**Films that contain fluorine: band gap, mean nearest-neighbour distance, surface energy and electron affinity**

Listed below are the band gap, mean nearest-neighbour distance, surface energy and electron affinity of 9 films that contain fluorine. All values were obtained from r2SCAN calculations in VASP 6.6.1.

| crystal | crystal structure | film | band gap (eV) | mean nearest-neighbour distance (Å) | surface energy (J/m²) | electron affinity (eV) |
|---|---|---|---|---|---|---|
| PbF2(010) | Pnma | 7.7 Å | 5.0 | 2.3385 | 0.313 | 1.886 |
| SrF2(110) | fluorite | 16.3 Å | 6.3 | 2.4729 | 0.650 | 0.471 |
| SrBrF(100) | P4/nmm | 4.2 Å | 5.5 | 2.6476 | 0.295 | 1.904 |
| ZnF2(001) | rutile | 6.3 Å | 4.5 | 1.9245 | 0.780 | 3.790 |
| LuOF(0001) | R-3m | 6.2 Å | 5.0 | 2.2458 | 1.184 | 1.744 |
| BaClF(100) | P4/nmm | 10.9 Å | 5.7 | 2.7701 | 0.510 | 0.656 |
| PbClF(11-20) | P6_3/mmc | 8.5 Å | 4.4 | 2.5003 | 0.297 | 2.607 |
| CdF2(111) | fluorite | 12.5 Å | 3.9 | 2.3410 | 0.475 | 4.737 |
| CsKF2(110) | P4/mmm | 8.6 Å | 5.2 | 2.7383 | 0.117 | 0.362 |

The largest electron affinity in the table is found for CdF2(111), with 4.737 eV. The smallest electron affinity is that of CsKF2(110), with 0.362 eV. With some exceptions, the crystals with a larger band gap are those with a smaller electron affinity.

One deviation concerns SrBrF(100) and LuOF(0001): with 5.5 eV against 5.0 eV, SrBrF(100) has the larger band gap, yet its electron affinity, 1.904 eV, is larger than the 1.744 eV of LuOF(0001). A further exception is BaClF(100): its band gap of 5.7 eV is larger than that of CsKF2(110) (5.2 eV), yet its electron affinity of 0.656 eV is larger than that of CsKF2(110) (0.362 eV).